Crystals that contain aluminium: calculated effective hole mass and band gap

Calculated with LDA in CP2K 2026.2, the effective hole mass and band gap of 8 crystals that contain aluminium are collected in the table below. No calculation is behind the mean atomic mass. It is fixed by the formula.

```
crystal             hole mass (mₑ)  band gap (eV)  mean atomic mass (u)
Al5Sb2As2P (Cm)                0.3          0.864                    56
Al2InF9 (P4/mmm)               2.8          4.197                    28
Al2GaB3N6 (Amm2)               0.9          1.826                    20
Al2GaP3 (P3m1)                 0.3          1.422                    36
RbKAl2Cl8 (Cmmm)               3.1          3.658                    39
AlGa2In2As3P2 (Cm)             0.1          0.549                    68
Al8Te3Se3S2 (P3m1)             0.3          0.643                    56
Al3AsP2 (Imm2)                 0.3          1.386                    36
```

Crystals with a larger effective hole mass mostly have a larger band gap as well, though not in every case. Against the tendency, RbKAl2Cl8 shows a larger effective hole mass than Al2InF9 (3.1 mₑ vs. 2.8 mₑ), while its band gap is smaller (3.658 eV vs. 4.197 eV). Effective hole mass ranges from 0.1 mₑ for AlGa2In2As3P2 up to 3.1 mₑ for RbKAl2Cl8. Calculated with LDA, band gaps are usually smaller than those measured. Not all of these crystals are known to be makeable. Calculations of this kind do not settle the question, and some exist only on paper.